# Computed density of states near the Fermi level and change in volume per atom in carbon-doped crystals

This table gives calculated values of the density of states near the Fermi level and change in volume per atom for 11 carbon-doped crystals. The calculations used PBEsol as implemented in VASP.

```
crystal   crystal structure                                                               defect  DOS within 0.4 eV of the Fermi level (states/eV per atom)  change in volume (%)
Si4GeSn3              P-43m                                            C-doped, cell of 32 atoms                                                       0.08                 −4.04
In3As2N                P3m1                                            C-doped, cell of 24 atoms                                                       0.15                 −0.39
ZnSnAs2                 R3m                                            C-doped, cell of 28 atoms                                                       0.16                 −4.05
TaN               NiAs type  C-doped, −1.5% biaxial strain in the (0001) plane, cell of 36 atoms                                                       0.22                 −0.02
ZrWN2                 P-6m2                                            C-doped, cell of 32 atoms                                                       0.37                  0.31
TaWN2                 P-6m2                                            C-doped, cell of 36 atoms                                                       0.37                  0.16
WMo3N4                P-3m1                                            C-doped, cell of 32 atoms                                                       0.38                  0.21
HfTiN2               P4/mmm                                            C-doped, cell of 32 atoms                                                       0.39                  0.39
ZrHf2N2                 R3m                                            C-doped, cell of 35 atoms                                                       0.48                  0.36
V2N                   P-31m                                            C-doped, cell of 27 atoms                                                       0.57                  0.37
Fe3N                 P6_322                                            C-doped, cell of 24 atoms                                                       0.91                  0.00
```

On the whole, the density of states near the Fermi level and the change in volume per atom rise together: where the density of states near the Fermi level is higher, the change in volume per atom is mostly larger too. C-doped Fe3N and C-doped ZrWN2 go against this tendency. The density of states near the Fermi level of C-doped Fe3N is higher (0.91 states/eV per atom against 0.37 states/eV per atom), while its change in volume per atom is smaller: 0.00 % against 0.31 %. The change in volume per atom ranges from −4.05 % for C-doped ZnSnAs2 to 0.39 % for C-doped HfTiN2.